# Computed static permittivity, electronic permittivity, mean nearest-neighbour distance and band gap for crystals that contain thallium

The following table gives static permittivity, electronic permittivity, mean nearest-neighbour distance and band gap for 8 crystals that contain thallium. The values were obtained from PBEsol calculations performed with the unnamed code.

```
crystal       structure  static relative permittivity  electronic relative permittivity  mean nearest-neighbour distance (Å)  band gap (eV)
KTiTlF6            P3m1                            18                               2.8                                 2.10           3.76
K2Li3TlI3Br3         Cm                            14                               3.9                                 2.98           3.30
KLi3Tl2I3Br3         Cm                            17                               4.5                                 2.97           2.50
KTlO               C2/m                            10                               5.2                                 2.44           1.09
CsTlO              C2/m                            12                               5.3                                 2.53           1.38
TlBr          rock salt                            19                               5.4                                 3.28           1.83
TlI           rock salt                            18                               6.6                                 3.44           1.77
ScTlS2         P6_3/mmc                            28                               9.4                                 2.71           0.76
```

Of all entries, the band gap is largest for KTiTlF6, at 3.76 eV, and smallest for ScTlS2, at 0.76 eV. Band gap and electronic permittivity broadly run against each other in this set, with a larger band gap usually matched by a lower electronic permittivity. TlBr and KTlO run against this tendency. The band gap of TlBr is larger (1.83 eV against 1.09 eV), yet its electronic permittivity is higher (5.4 against 5.2). A mean band gap of 2.66 eV is found for the 4 entries that contain potassium, as against 1.44 eV for the others.

Band gaps calculated with PBEsol are usually smaller than measured values.